Work function, surface energy, mean nearest-neighbour distance and density of states near the Fermi level of films with (110) faces, calculated values

Calculations with PBEsol in GPAW supply the work function, surface energy, mean nearest-neighbour distance and density of states near the Fermi level of the 9 films with (110) faces shown below.

```
crystal        crystal structure    film  work function (eV)  surface energy (J/m²)  mean nearest-neighbour distance (Å)  DOS within 0.2 eV of the Fermi level (states/eV per atom)
WP(110)                   I4_1md   3.4 Å               4.574                   2.24                               2.3833                                                      1.055
ScAg(110)              CsCl type  14.4 Å               3.685                   1.28                               2.8519                                                      1.011
GaBi(110)            zinc blende   6.7 Å               4.332                   0.44                               2.7360                                                      0.172
Sn(110)                 I4_1/amd  10.3 Å               4.267                   0.63                               2.9548                                                      0.533
MnFeCoPt(110)               P4mm   8.0 Å               4.898                   2.32                               2.4491                                                      0.913
AuSn(110)                 P4/mmm  14.6 Å               4.337                   0.53                               2.9536                                                      0.418
W(110)                       bcc  11.2 Å               4.861                   3.62                               2.6791                                                      0.705
Li2AlAg(110)               F-43m   8.8 Å               3.960                   0.98                               2.6205                                                      0.309
InAs(110)              rock salt  16.0 Å               4.641                   0.64                               2.7669                                                      0.589
```

At the upper end of the range in density of states near the Fermi level stands WP(110), with 1.055 states/eV per atom. At the lower end stands GaBi(110), with 0.172 states/eV per atom. Crystals with a higher density of states near the Fermi level tend, on the whole, to have a higher surface energy as well. An exception is found in WP(110) and W(110). The density of states near the Fermi level of WP(110) is higher (1.055 states/eV per atom against 0.705 states/eV per atom), but its surface energy, at 2.24 J/m², is lower than that of W(110), at 3.62 J/m².